# Crystals of space group P3m1: density and volume per atom

Calculations with LDA in VASP 6.6.1 gave the density and volume per atom of 8 crystals of space group P3m1, which are listed in the table. The column of mean atomic mass was derived from the chemical formula alone and was not calculated.

| crystal | mean atomic mass (u) | density (g/cm³) | volume per atom (Å³) |
|---|---|---|---|
| Y2Sc3AlN6 | 35.31 | 5.114 | 11.465 |
| Cu2SeS | 59.53 | 5.745 | 17.207 |
| Ga3SbP2 | 65.48 | 4.892 | 22.227 |
| GeBiSb3S7 | 72.61 | 5.345 | 22.556 |
| ReMoSeS3 | 76.22 | 7.252 | 17.453 |
| Ta3Nb3C4 | 86.96 | 11.211 | 12.881 |
| In6SbAs3N2 | 88.62 | 6.179 | 23.816 |
| Re2TeS3 | 99.37 | 8.953 | 18.429 |

Of all entries, Ta3Nb3C4 had the highest density, at 11.211 g/cm³, and Ga3SbP2 the lowest, at 4.892 g/cm³. Where the mean atomic mass was higher, the density was mostly higher too. Ga3SbP2 and Y2Sc3AlN6 did not fit this. The mean atomic mass of Ga3SbP2 was higher (65.48 u against 35.31 u), but its density, 4.892 g/cm³, was lower than the 5.114 g/cm³ of Y2Sc3AlN6. Compared with Y2Sc3AlN6, Ga3SbP2 has heavier atoms yet a lower density. Each atom of Ga3SbP2 occupies 22.227 Å³ on average, against 11.465 Å³ in Y2Sc3AlN6, and this difference accounts for the result. With almost equal mean atomic masses, 86.96 u for Ta3Nb3C4 and 88.62 u for In6SbAs3N2, the two crystals still differed clearly in density: 11.211 g/cm³ against 6.179 g/cm³. The 3 crystals that contain antimony averaged 5.472 g/cm³ in density, while all other crystals averaged 7.655 g/cm³.